Values of maximum zone-centre phonon frequency without LO shift, band gap and volume per atom in crystals that contain sulfur

All values in the table were calculated with PBEsol using the unnamed plane-wave code. They cover the maximum zone-centre phonon frequency without LO shift, band gap and volume per atom of 11 crystals that contain sulfur.

| crystal | structure | max. phonon at Γ, no LO shift (cm⁻¹) | band gap (eV) | volume per atom (Å³) |
|---|---|---|---|---|
| Sb4SeS5 | P2_1/m | 317.09 | 0.986 | 24.1 |
| YCuS2 | Pnma | 374.31 | 0.938 | 19.5 |
| ZnCd3HgS5 | Cm | 306.40 | 0.715 | 23.6 |
| MgCu2SnS4 | I-42m | 363.85 | 0.270 | 20.2 |
| Zn2Hg2SeS3 | P3m1 | 320.17 | 0.190 | 23.0 |
| SnS2 | Pbcn | 337.11 | 0.000 | 22.1 |
| WSnS4 | Imma | 360.76 | 0.000 | 22.3 |
| ScTaS2 | P-6m2 | 424.35 | 0.000 | 19.3 |
| CuInS2 | R3m | 331.52 | 0.000 | 20.7 |
| Ir2CS | P6_3/mmc | 379.53 | 0.000 | 12.6 |
| In4CdSb4S | R3m | 286.54 | 0.000 | 32.8 |

ScTaS2 has the highest maximum zone-centre phonon frequency without LO shift in the table (424.35 cm⁻¹), and In4CdSb4S has the lowest maximum zone-centre phonon frequency without LO shift (286.54 cm⁻¹). Across the table, the volume per atom largely falls as the maximum zone-centre phonon frequency without LO shift rises. WSnS4 and CuInS2 do not follow this: WSnS4 has the higher maximum zone-centre phonon frequency without LO shift (360.76 cm⁻¹ against 331.52 cm⁻¹), but its volume per atom is larger (22.3 Å³ against 20.7 Å³). Some of the crystals exist only on paper. The calculations do not settle which can be made.